Computed maximum shift of a host atom and outward shift of the neighbours for calcium vacancies

I calculated the maximum shift of a host atom and outward shift of the neighbours of 16 calcium vacancies with PBEsol, running the unnamed code, and set out the values in the table below.

```json
[
  {"crystal": "Ca3SiO5", "crystal structure": "R3m", "defect": "Ca vacancy (site 1 of 3), cell of 26 atoms", "max. shift of a host atom (Å)": 0.560, "mean outward shift of neighbours (Å)": 0.3},
  {"crystal": "Ca3GeO", "crystal structure": "Imma", "defect": "Ca vacancy (11-fold site), cell of 29 atoms", "max. shift of a host atom (Å)": 0.396, "mean outward shift of neighbours (Å)": 0.1},
  {"crystal": "BaSrCa8", "crystal structure": "P4/m", "defect": "Ca vacancy (next to 1 Ba, 9 Ca and 2 Sr), cell of 29 atoms", "max. shift of a host atom (Å)": 0.316, "mean outward shift of neighbours (Å)": 0.0},
  {"crystal": "CaSb2", "crystal structure": "Cmcm", "defect": "Ca vacancy, cell of 23 atoms", "max. shift of a host atom (Å)": 0.297, "mean outward shift of neighbours (Å)": -0.1},
  {"crystal": "Ca2Al3As3", "crystal structure": "P4mm", "defect": "Ca vacancy (next to 8 Al and 4 As), cell of 31 atoms", "max. shift of a host atom (Å)": 0.278, "mean outward shift of neighbours (Å)": -0.2},
  {"crystal": "CaFeSO", "crystal structure": "P6_3mc", "defect": "Ca vacancy, cell of 31 atoms", "max. shift of a host atom (Å)": 0.228, "mean outward shift of neighbours (Å)": 0.2},
  {"crystal": "Ca3Ag3SbAs2", "crystal structure": "P-62m", "defect": "Ca vacancy, cell of 26 atoms", "max. shift of a host atom (Å)": 0.213, "mean outward shift of neighbours (Å)": 0.0},
  {"crystal": "CaCO3", "crystal structure": "R-3c", "defect": "Ca vacancy, cell of 39 atoms", "max. shift of a host atom (Å)": 0.185, "mean outward shift of neighbours (Å)": 0.2},
  {"crystal": "CaNbPd6", "crystal structure": "P4/mmm", "defect": "Ca vacancy, cell of 31 atoms", "max. shift of a host atom (Å)": 0.175, "mean outward shift of neighbours (Å)": -0.1},
  {"crystal": "Ca6SiBiN2", "crystal structure": "Fm-3m", "defect": "Ca vacancy, cell of 39 atoms", "max. shift of a host atom (Å)": 0.160, "mean outward shift of neighbours (Å)": 0.1},
  {"crystal": "Ca3Ag3As2P", "crystal structure": "P-6", "defect": "Ca vacancy, cell of 26 atoms", "max. shift of a host atom (Å)": 0.126, "mean outward shift of neighbours (Å)": 0.0},
  {"crystal": "CaTiO3", "crystal structure": "cubic perovskite", "defect": "Ca vacancy, cell of 39 atoms", "max. shift of a host atom (Å)": 0.121, "mean outward shift of neighbours (Å)": 0.1},
  {"crystal": "CaC2", "crystal structure": "I4/mmm", "defect": "Ca vacancy, cell of 47 atoms", "max. shift of a host atom (Å)": 0.121, "mean outward shift of neighbours (Å)": 0.0},
  {"crystal": "BaCaAu2Sb2", "crystal structure": "P-3m1", "defect": "Ca vacancy, cell of 23 atoms", "max. shift of a host atom (Å)": 0.119, "mean outward shift of neighbours (Å)": 0.0},
  {"crystal": "CaHg", "crystal structure": "Cmmm", "defect": "Ca vacancy, +1% biaxial strain in the (110) plane, cell of 31 atoms", "max. shift of a host atom (Å)": 0.084, "mean outward shift of neighbours (Å)": 0.0},
  {"crystal": "Ca3Zn2Cu2P4", "crystal structure": "P-3m1", "defect": "Ca vacancy (next to 6 Cu and 6 P), cell of 32 atoms", "max. shift of a host atom (Å)": 0.051, "mean outward shift of neighbours (Å)": 0.0}
]
```

The outward shift of the neighbours gives little indication of the maximum shift of a host atom here. The two do not appear to be related in any clear way. Of the crystals in the table, the Ca vacancy in Ca3SiO5 has the largest maximum shift of a host atom, 0.560 Å, and the Ca vacancy in Ca3Zn2Cu2P4 the smallest, 0.051 Å.